For 14 crystals of space group Pmc2_1 that contain oxygen, the Young's modulus, Debye temperature and longitudinal speed of sound were calculated with MACE-MPA-0, using MACE 0.3.16, and are collected in the table that follows.

| crystal | Young's modulus (GPa) | elastic Debye temperature (K) | longitudinal speed of sound (km/s) |
|---|---|---|---|
| HfWO5 | 52.0 | 238.3 | 3.269 |
| InAgSnO4 | 54.5 | 233.9 | 4.180 |
| BaSc2HfO6 | 160.3 | 436.8 | 5.958 |
| LuNbO4 | 166.3 | 421.6 | 5.428 |
| ZrNbO4 | 155.9 | 466.1 | 6.117 |
| HfVO4 | 65.1 | 294.1 | 5.765 |
| SrSc2ZrO6 | 182.3 | 544.9 | 7.200 |
| Mg2AgBiO4 | 61.9 | 261.9 | 4.261 |
| ZrGeO4 | 130.9 | 449.6 | 5.853 |
| AlCoNO | 115.0 | 473.6 | 6.531 |
| TiSiO4 | 39.9 | 375.1 | 4.309 |
| TaGaO4 | 110.9 | 358.5 | 4.460 |
| ScNbO4 | 182.7 | 561.1 | 7.024 |
| SrSc2HfO6 | 185.1 | 492.5 | 6.448 |

A higher longitudinal speed of sound is generally accompanied by a higher Debye temperature in this table. Consider, as a counterexample, HfVO4 and TiSiO4. The longitudinal speed of sound is 5.765 km/s for HfVO4 and 4.309 km/s for TiSiO4, whereas the Debye temperature is 294.1 K and 375.1 K, so the Debye temperature of HfVO4 is lower despite its higher longitudinal speed of sound. The highest longitudinal speed of sound in the table belongs to SrSc2ZrO6 (7.200 km/s), the lowest to HfWO5 (3.269 km/s). Although the longitudinal speed of sound of HfVO4, 5.765 km/s, is close to that of ZrGeO4, 5.853 km/s, their Debye temperatures differ clearly: 294.1 K against 449.6 K. If we separate the 4 crystals that contain scandium from the rest, we find a mean longitudinal speed of sound of 6.658 km/s for them and of 5.017 km/s for the others.